The table lists the density, formation energy and volume per atom of 8 crystals of four elements, calculated with MACE-MPA-0 in MACE. The listed mean atomic mass derives from composition alone, not from the calculations.

```
crystal     structure  mean atomic mass (u)  density (g/cm³)  formation energy (eV/atom)  volume per atom (Å³)
CsAsH2O4       P2_1/m                  34.2            3.406                     -1.5341                  16.7
NaGaSi2O6        C2/c                  24.5            3.726                     -2.6048                  10.9
ZrSi6Ge3C4        R3m                  37.5            4.194                      0.0373                  14.9
Ba8Sb4H2O      I4/mmm                 106.9            5.063                     -1.1893                  35.1
Cd6B2C3O3        Pmm2                  55.7            6.190                      0.0102                  14.9
DyZnPO           R-3m                  68.7            6.800                     -1.9686                  16.8
Al2In2CoAu       R-3m                  89.9            7.544                     -0.2133                  19.8
HfCd2SiO6          Cm                  52.7            7.630                     -2.2392                  11.5
```

NaGaSi2O6 sits at the bottom of the volume per atom range with 10.9 Å³, and Ba8Sb4H2O at the top with 35.1 Å³. A larger volume per atom mostly goes with a higher mean atomic mass, though not in every case. Compared with HfCd2SiO6, CsAsH2O4 has a larger volume per atom (16.7 Å³ versus 11.5 Å³) and yet a lower mean atomic mass (34.2 u versus 52.7 u).